Below are calculated surface energy and mean nearest-neighbour distance for 17 films with (0001) faces. Method: SevenNet-0, program: SevenNet.

\begin{tabular}{lrrrr}
\hline
crystal & crystal structure & film & surface energy (J/m²) & mean nearest-neighbour distance (Å) \\
\hline
LaCl3(0001) & P6\_3/m & 4.4 Å & 0.07 & 2.8177 \\
LiTaO3(0001) & R-3 & 4.8 Å & 0.26 & 1.9646 \\
AgAu2(0001) & CdI2 type & 21.1 Å & 0.53 & 2.9247 \\
La2O3(0001) & P-3m1 & 12.1 Å & 0.67 & 2.4318 \\
ScCd3(0001) & P6\_3/mmc & 4.9 Å & 0.69 & 3.0742 \\
Nb3S4(0001) & P6\_3/m & 8.4 Å & 0.82 & 2.4310 \\
Ga2O3(0001) & R-3c & 4.5 Å & 0.91 & 1.8376 \\
WSi2(0001) & P6\_422 & 8.9 Å & 1.08 & 2.5214 \\
TaGe2(0001) & P6\_222 & 11.2 Å & 1.11 & 2.6578 \\
Ti2O3(0001) & R-3c & 9.3 Å & 1.12 & 1.9471 \\
Ni3Sn(0001) & P6\_3/mmc & 6.3 Å & 1.22 & 2.5251 \\
Cu(0001) & hcp & 16.5 Å & 1.30 & 2.5555 \\
CoNi2(0001) & CdI2 type & 18.0 Å & 1.60 & 2.4668 \\
Zr(0001) & P6/mmm & 14.5 Å & 1.61 & 2.9365 \\
Ni(0001) & hcp & 12.3 Å & 1.66 & 2.4748 \\
Zr2Ta3(0001) & R-3m & 9.8 Å & 1.81 & 2.7478 \\
TiTa2(0001) & P-3m1 & 11.3 Å & 2.65 & 2.7033 \\
\hline
\end{tabular}

The largest mean nearest-neighbour distance belongs to ScCd3(0001) (3.0742 Å), the smallest to Ga2O3(0001) (1.8376 Å). I don't see any clear relation between mean nearest-neighbour distance and surface energy in this table. With mean nearest-neighbour distance values of 2.9247 Å and 2.9365 Å, AgAu2(0001) and Zr(0001) are almost level. Their surface energy is not, at 0.53 J/m² for AgAu2(0001) and 1.61 J/m² for Zr(0001).